**Calculated density and linear thermal expansion coefficient at 300 K of crystals of space group P4/mmm**

The density and linear thermal expansion coefficient at 300 K of 15 crystals of space group P4/mmm were obtained from r2SCAN calculations run in VASP, and the results are tabulated here.

```json
[
  {"crystal": "TaPt", "density (g/cm³)": 19.31, "linear thermal expansion at 300 K (×10⁻⁶/K)": 7.3},
  {"crystal": "TaRh", "density (g/cm³)": 15.04, "linear thermal expansion at 300 K (×10⁻⁶/K)": 8.1},
  {"crystal": "TaPd", "density (g/cm³)": 14.81, "linear thermal expansion at 300 K (×10⁻⁶/K)": 8.4},
  {"crystal": "MnFe", "density (g/cm³)": 9.05, "linear thermal expansion at 300 K (×10⁻⁶/K)": 9.4},
  {"crystal": "VGa", "density (g/cm³)": 7.29, "linear thermal expansion at 300 K (×10⁻⁶/K)": 9.8},
  {"crystal": "NiIrSi4", "density (g/cm³)": 7.12, "linear thermal expansion at 300 K (×10⁻⁶/K)": 8.1},
  {"crystal": "TiGaN2", "density (g/cm³)": 6.23, "linear thermal expansion at 300 K (×10⁻⁶/K)": 10.0},
  {"crystal": "CaPbF4", "density (g/cm³)": 5.83, "linear thermal expansion at 300 K (×10⁻⁶/K)": 19.4},
  {"crystal": "SrCuO2", "density (g/cm³)": 5.74, "linear thermal expansion at 300 K (×10⁻⁶/K)": 12.3},
  {"crystal": "CaCdF4", "density (g/cm³)": 4.74, "linear thermal expansion at 300 K (×10⁻⁶/K)": 16.0},
  {"crystal": "TiAlN2", "density (g/cm³)": 4.73, "linear thermal expansion at 300 K (×10⁻⁶/K)": 7.4},
  {"crystal": "TiAl", "density (g/cm³)": 3.87, "linear thermal expansion at 300 K (×10⁻⁶/K)": 8.6},
  {"crystal": "K2PtCl4", "density (g/cm³)": 3.39, "linear thermal expansion at 300 K (×10⁻⁶/K)": 38.5},
  {"crystal": "K2PdCl4", "density (g/cm³)": 2.66, "linear thermal expansion at 300 K (×10⁻⁶/K)": 39.8},
  {"crystal": "K2NiCl4", "density (g/cm³)": 2.33, "linear thermal expansion at 300 K (×10⁻⁶/K)": 35.1}
]
```

Crystals with a larger linear thermal expansion coefficient at 300 K mostly had a lower density. One counterexample was VGa, whose linear thermal expansion coefficient at 300 K of 9.8 ×10⁻⁶/K was larger than that of TiAlN2, at 7.4 ×10⁻⁶/K. Its density, 7.29 g/cm³, was nevertheless higher than the 4.73 g/cm³ found for TiAlN2.

A further exception was found for CaPbF4 and TiAl: CaPbF4 had the larger linear thermal expansion coefficient at 300 K (19.4 ×10⁻⁶/K against 8.6 ×10⁻⁶/K), yet its density was higher than that of TiAl (5.83 g/cm³ against 3.87 g/cm³). TaPt and TiAlN2 had nearly the same linear thermal expansion coefficient at 300 K, 7.3 ×10⁻⁶/K and 7.4 ×10⁻⁶/K, but clearly different densities, 19.31 g/cm³ and 4.73 g/cm³.